**Point defects in crystals that contain aluminium: change in volume per atom, maximum gap near the Fermi level and distance to the site's neighbours**

The following table gives calculated values for the change in volume per atom, maximum gap near the Fermi level and distance to the site's neighbours of 12 point defects in crystals that contain aluminium. All values come from PBEsol calculations performed in VASP.

```
crystal     crystal structure                                         defect  change in volume (%)  max. gap near the Fermi level (eV)  mean distance to neighbours (Å)
AlAgS2                   P3m1                     Pb-doped, cell of 36 atoms                 2.754                                1.33                           2.9086
Al4AsP3                   R3m                     Sb-doped, cell of 32 atoms                 1.632                                0.71                           2.5652
Al5InAs6                   Cm                                       6.67% Zn                -0.269                                1.31                           2.4470
Al2AsP                  P-4m2                     Si-doped, cell of 32 atoms                 0.123                                0.88                           2.4470
AlIn2N3                  P3m1                     Cd-doped, cell of 24 atoms                 3.063                                0.26                           2.2496
Al5InP6                  P3m1                                        16.7% C                -7.737                                0.69                           2.1523
ScAlN2                   R-3m                     Ga-doped, cell of 28 atoms                 0.811                                0.77                           2.1323
InAlN2                     Cm                                          25% O                 2.017                                0.32                           2.0941
Al2Ga3InN6               P3m1                     Mn-doped, cell of 36 atoms                 0.515                                0.31                           1.9927
GaAlN2                 Pmn2_1                     Fe-doped, cell of 32 atoms                 0.081                                1.01                           1.9545
Al4Bi2O9                 Pbam                      N-doped, cell of 30 atoms                 0.215                                1.40                           1.8373
AlBN2                    P3m1  25% C, −1% biaxial strain in the (0001) plane                 2.983                                1.60                           1.8147
```

The change in volume per atom is largest for Cd-doped AlIn2N3, with 3.063 %, and smallest for Al5InP6 with 16.7% C, with -7.737 %. In these data the maximum gap near the Fermi level shows no consistent dependence on the change in volume per atom. Averaged over the 3 crystals that contain phosphorus, the change in volume per atom is -1.994 %. For the remaining crystals the average is 1.352 %.